Computed effective electron mass and mean nearest-neighbour distance across crystals that contain germanium

Calculations with PBEsol in GPAW give the effective electron mass and mean nearest-neighbour distance of 6 crystals that contain germanium, collected in the table below.

```
crystal    structure  electron mass (mₑ)  mean nearest-neighbour distance (Å)
RbKGeF6         P3m1               0.646                                2.063
SiGe3O8         Immm               0.273                                1.837
Hf2GeN4           Pm               0.410                                1.952
CsGeBr3          R3m               0.095                                2.883
SiGe4SnN8        R3m               0.415                                1.905
SiGeSnN4          Pm               0.276                                1.823
```

CsGeBr3 tops the list for mean nearest-neighbour distance with 2.883 Å, while SiGeSnN4 comes last with 1.823 Å. No clear pattern links mean nearest-neighbour distance and effective electron mass among these crystals.